Values of defect formation energy, outward shift of the neighbours and maximum shift of a host atom for 14 nitrogen vacancies in crystals that contain nitrogen are given below. They were computed with UPET using PET-OMat-S+D3(BJ).

```
crystal     crystal structure                                                    defect  defect formation energy (eV)  mean outward shift of neighbours (Å)  max. shift of a host atom (Å)
AlGa5N6                    Cm                 N vacancy (site 6 of 6), cell of 23 atoms                          3.10                                 −0.06                          0.079
Sc6GaIn2N9              P-31m                 N vacancy (site 3 of 3), cell of 35 atoms                          4.20                                  0.08                          0.080
GaIn3N4                   R3m                 N vacancy (site 1 of 4), cell of 31 atoms                          1.10                                 −0.09                          0.087
YScAlN3                  P3m1        N vacancy (next to 3 Al and 3 Y), cell of 23 atoms                          3.69                                  0.06                          0.102
Si3N4                    P31c                 N vacancy (site 3 of 4), cell of 27 atoms                          3.04                                 −0.05                          0.102
Hf3N4                   Fd-3m                               N vacancy, cell of 27 atoms                          4.25                                  0.00                          0.102
Sc4AlN5                  C2/m       N vacancy (next to 2 Al and 4 Sc), cell of 29 atoms                          3.78                                  0.07                          0.111
GaInN2                   P3m1       N vacancy (next to 1 Ga and 3 In), cell of 35 atoms                          1.12                                 −0.08                          0.171
Al2InN3                    Cm                 N vacancy (site 3 of 6), cell of 35 atoms                          3.67                                  0.01                          0.252
Si5GeN8                    Pm                 N vacancy (site 1 of 8), cell of 27 atoms                          4.11                                 −0.05                          0.259
AlBN2                    P3m1                 N vacancy (next to 1 B), cell of 35 atoms                          3.65                                  0.26                          0.261
YSc2InN4                I-4m2  N vacancy (next to 1 In, 3 Sc and 2 Y), cell of 31 atoms                          3.09                                  0.02                          0.286
AlGa2P2N                 Imm2                               N vacancy, cell of 29 atoms                          2.57                                  0.08                          0.318
TiSiN2O                    Cc       N vacancy (next to 2 Si and 1 Ti), cell of 29 atoms                          4.00                                 −0.17                          0.570
```

Outward shift of the neighbours and defect formation energy show no clear relation in this table. The largest value of outward shift of the neighbours belongs to the N vacancy in AlBN2 (0.26 Å), the smallest to the N vacancy in TiSiN2O (−0.17 Å). Defect energies are for neutral defects, with atoms exchanged with the pure elements.